**Table of band gaps for crystals that contain sulfur**

Calculated values only: band gaps of 6 crystals that contain sulfur, obtained with CP2K 2026.2 at the PBE+D4 level. Geometries come from an earlier relaxation with r2SCAN+D3(BJ). Mean atomic masses come from the formulas, not from the calculations. As a rule, PBE+D4 underestimates band gaps compared with measurement.

\begin{tabular}{lrrr}
\hline
crystal & structure & mean atomic mass (u) & band gap (eV) \\
\hline
GaAuSeS & Cm & 94 & 0.000 \\
Al2Ga6Te3Se3S2 & Pm & 72 & 0.877 \\
BiSbS3 & Cm & 85 & 0.885 \\
Al8Te3Se3S2 & Pm & 56 & 0.973 \\
Al5Ga3Te3Se3S2 & Pm & 64 & 0.990 \\
Al7GaTe3Se3S2 & Pm & 59 & 1.057 \\
\hline
\end{tabular}

The band gap ranges from 0.000 eV for GaAuSeS to 1.057 eV for Al7GaTe3Se3S2. The mean atomic mass mostly runs against the band gap here, with some exceptions. BiSbS3 and Al2Ga6Te3Se3S2 go against this: BiSbS3 has the larger band gap (0.885 eV against 0.877 eV), yet its mean atomic mass is higher, 85 u against 72 u.